Here we collect calculated effective hole mass and mean nearest-neighbour distance for 10 crystals of two elements. The calculations used SCAN and were run in VASP 6.6.1.

| crystal | structure | hole mass (mₑ) | mean nearest-neighbour distance (Å) |
|---|---|---|---|
| WSe3 | P-42_1m | 1.02 | 2.29 |
| SnO2 | I4_1/amd | 3.03 | 2.05 |
| ZrO2 | Pbcn | 2.04 | 2.04 |
| Cu2O | Pn-3m | 0.41 | 1.84 |
| Si5C7 | P1 | 0.36 | 1.73 |
| SnC | zinc blende | 0.16 | 2.19 |
| SiGe | wurtzite | 0.19 | 2.40 |
| CaCl2 | rutile | 2.07 | 2.73 |
| SiSe2 | P3_221 | 1.08 | 2.29 |
| BaCl2 | fluorite | 1.24 | 3.17 |

Looking at the effective hole mass column, the largest value is 3.03 mₑ for SnO2 and the smallest is 0.16 mₑ for SnC. We see no clear trend connecting the effective hole mass to the mean nearest-neighbour distance here. Of the crystals in the table, 3 contain oxygen. Their mean effective hole mass is 1.83 mₑ, while the others average 0.87 mₑ.